Calculated density, lattice parameter a and band gap for crystals of space group R3m that contain phosphorus

The table below lists the density, lattice parameter a and band gap of 9 crystals of space group R3m that contain phosphorus, calculated with PBE+D3(BJ) in GPAW 26.7.0. Unlike the other columns, the mean atomic mass comes from the formula alone and not from the calculations.

| crystal | mean atomic mass (u) | density (g/cm³) | a (Å) | band gap (eV) |
|---|---|---|---|---|
| CaMgPI | 55.56 | 3.58 | 4.11 | 1.8 |
| Be2PI | 43.97 | 3.68 | 3.71 | 1.2 |
| LiInPCl | 47.05 | 3.52 | 4.03 | 1.0 |
| Ga2AsP | 61.34 | 4.65 | 3.95 | 0.9 |
| Al2SbP | 51.67 | 3.52 | 4.09 | 0.5 |
| SiPbP2 | 74.31 | 4.85 | 3.73 | 0.1 |
| AlAuPI | 95.46 | 7.45 | 3.87 | 0.0 |
| TaPC2 | 58.99 | 8.47 | 3.04 | 0.0 |
| MgCuPI | 61.43 | 4.61 | 3.87 | 0.0 |

The largest lattice parameter a in the set belongs to CaMgPI (4.11 Å), and the smallest belongs to TaPC2 (3.04 Å). As a rule, though with exceptions, a crystal whose lattice parameter a is larger has a lower density. Compare AlAuPI with Be2PI. The former has the larger lattice parameter a, 3.87 Å against 3.71 Å, but its density is higher, 7.45 g/cm³ against 3.68 g/cm³.